Crystals of space group R-3c: calculated Debye temperature, lattice parameter c and elastic constant C11

The table below gives the Debye temperature, lattice parameter c and elastic constant C11 for 9 crystals of space group R-3c, all of them calculated with SevenNet-0 in SevenNet 0.13.0.

| crystal | elastic Debye temperature (K) | c (Å) | C11 (GPa) |
|---|---|---|---|
| Tl2O3 | 234 | 15.26 | 172.89 |
| Ni2O3 | 353 | 13.56 | 167.31 |
| LiBiO3 | 388 | 14.63 | 178.16 |
| Ca4HfO6 | 390 | 11.49 | 119.24 |
| NbCuO3 | 456 | 14.44 | 309.64 |
| LaAlO3 | 459 | 13.18 | 258.96 |
| AlInO3 | 481 | 13.04 | 291.85 |
| TiZnO3 | 618 | 13.65 | 365.76 |
| MgTiO3 | 730 | 13.34 | 354.33 |

As a rule, though not without exception, a crystal with a higher Debye temperature also has a higher elastic constant C11 here. An exception is Ca4HfO6: its Debye temperature of 390 K is higher than that of Tl2O3 (234 K), but its elastic constant C11 is lower, 119.24 GPa compared with 172.89 GPa. Of the crystals in the table, TiZnO3 has the highest elastic constant C11, 365.76 GPa, and Ca4HfO6 has the lowest, 119.24 GPa.